Calculated birefringence, refractive index, shear modulus and volume per atom for crystals that contain rubidium

All 6 crystals that contain rubidium in the table were run with PBE in VASP 6.6.1, and the columns give birefringence, refractive index, shear modulus and volume per atom.

| crystal | structure | birefringence, extraordinary less ordinary index | long-wavelength refractive index | shear modulus (GPa) | volume per atom (Å³) |
|---|---|---|---|---|---|
| Rb8SeS3 | Pm-3m | 0.000 | 1.80 | 7.27 | 41.2 |
| Rb2TeBr6 | Fm-3m | 0.000 | 1.93 | 4.53 | 37.9 |
| CsRbHfF6 | P3m1 | -0.018 | 1.47 | 8.73 | 19.7 |
| RbAlGeO4 | P6_3 | -0.012 | 1.63 | 31.06 | 16.6 |
| RbKGeF6 | P3m1 | -0.018 | 1.43 | 7.75 | 16.3 |
| RbMg2AgF6 | P4/mmm | -0.010 | 1.55 | 36.45 | 13.3 |

For RbMg2AgF6 the volume per atom is 13.3 Å³, the smallest in the set, whereas Rb8SeS3 reaches 41.2 Å³, the largest. There is a tendency for volume per atom and shear modulus to move in opposite directions: where the volume per atom is larger, the shear modulus is usually lower. Compare Rb8SeS3 with Rb2TeBr6: Rb8SeS3 has the larger volume per atom, 41.2 Å³ against 37.9 Å³, while its shear modulus of 7.27 GPa is higher than the 4.53 GPa of Rb2TeBr6. Mean volume per atom: 16.4 Å³ for the 3 crystals that contain fluorine, 31.9 Å³ for all the others.

As a rule, PBE slightly overestimates volumes and therefore slightly underestimates densities.